# Calculated substitution energy, change in volume per atom and distance to the site's neighbours of point defects in crystals that contain niobium

In this section I turn to 13 point defects in crystals that contain niobium. Their substitution energy, change in volume per atom and distance to the site's neighbours, as listed below, come from calculations with PET-OMat-S that I carried out in UPET 0.3.1.

```
crystal     crystal structure                      defect  substitution energy (eV)  change in volume (%)  mean distance to neighbours (Å)
TaNbC2                   R-3m  Hf-doped, cell of 28 atoms                      -1.1                  0.63                             2.28
ZrTaNb2N4                P3m1  Ti-doped, cell of 32 atoms                      -1.1                 -0.53                             2.20
TaNbRu6                P4/mmm  Ir-doped, cell of 32 atoms                      -0.8                  0.09                             2.76
NbCo2             cubic Laves  Ti-doped, cell of 24 atoms                      -0.5                 -0.40                             2.80
TiNb2Mo3               P4/mmm  Ta-doped, cell of 24 atoms                      -0.2                 -0.02                             2.79
TiNbH4                   R-3m  Zr-doped, cell of 24 atoms                      -0.1                  3.24                             2.04
KNbO3                    Amm2  Na-doped, cell of 30 atoms                       0.2                 -0.82                             2.89
Nb2AlC                   R-3m   B-doped, cell of 28 atoms                       0.3                  0.54                             2.22
Nb3In                   Pm-3n  Hg-doped, cell of 32 atoms                       0.5                 -0.07                             2.99
Hf2Ta2NbC5               C2/m   S-doped, cell of 30 atoms                       0.6                  2.96                             2.48
TaNbVN3                    R3  Mo-doped, cell of 24 atoms                       1.4                 -0.70                             2.17
Ta2NbN3                   P-6   W-doped, cell of 36 atoms                       1.9                 -0.48                             2.16
TiNbGe4                  Amm2  Mg-doped, cell of 30 atoms                       1.9                  1.53                             2.85
```

The distance to the site's neighbours ranges from 2.04 Å for Zr-doped TiNbH4 to 2.99 Å for Hg-doped Nb3In. I have looked for a pattern linking change in volume per atom and distance to the site's neighbours in these data and found none that is clear. I have separated the 3 crystals that contain nitrogen from the rest. Their mean distance to the site's neighbours is 2.18 Å, against 2.61 Å for the others. Each defect is taken as neutral, and atoms are exchanged with the pure elements when computing its energy.